Mean nearest-neighbour distance and density of crystals that contain germanium

The table below holds 8 crystals that contain germanium. Its columns give the mean nearest-neighbour distance and density. The values come from calculations with r2SCAN-L in VASP. The column for mean atomic mass comes from the chemical formula alone.

```
crystal            mean nearest-neighbour distance (Å)  mean atomic mass (u)  density (g/cm³)
Co2ReGe (Heusler)                                 2.55                  94.2           12.188
MnCoAuGe (F-43m)                                  2.69                  95.9           10.575
MoGe (P2_13)                                      2.50                  84.3            9.022
NiGe (CsCl type)                                  2.56                  65.7            8.414
Hf2SiGeO8 (I-4m2)                                 1.76                  48.8            7.254
GeO2 (rutile)                                     1.89                  34.9            6.117
Mg2GeSnO6 (C2/m)                                  1.99                  33.6            5.550
Si7Ge (C2/m)                                      2.45                  33.7            2.586
```

The range of the density runs from 2.586 g/cm³ for Si7Ge to 12.188 g/cm³ for Co2ReGe. The mean atomic mass and the density tend to go together. A higher mean atomic mass mostly comes with a higher density.

An exception appears with MnCoAuGe and Co2ReGe. Of the two, MnCoAuGe has the higher mean atomic mass: 95.9 u versus 94.2 u. Its density, however, is lower: 10.575 g/cm³ versus 12.188 g/cm³. The atoms of MnCoAuGe are heavier than those of Co2ReGe. Yet MnCoAuGe is the less dense of the two. The reason is volume. Each atom of MnCoAuGe takes up 15.1 Å³, against 12.8 Å³ for Co2ReGe. Density is mean atomic mass over volume per atom, so the extra room decides. The calculations treat all these crystals alike. They do not reveal whether each can be made. Some exist only on paper.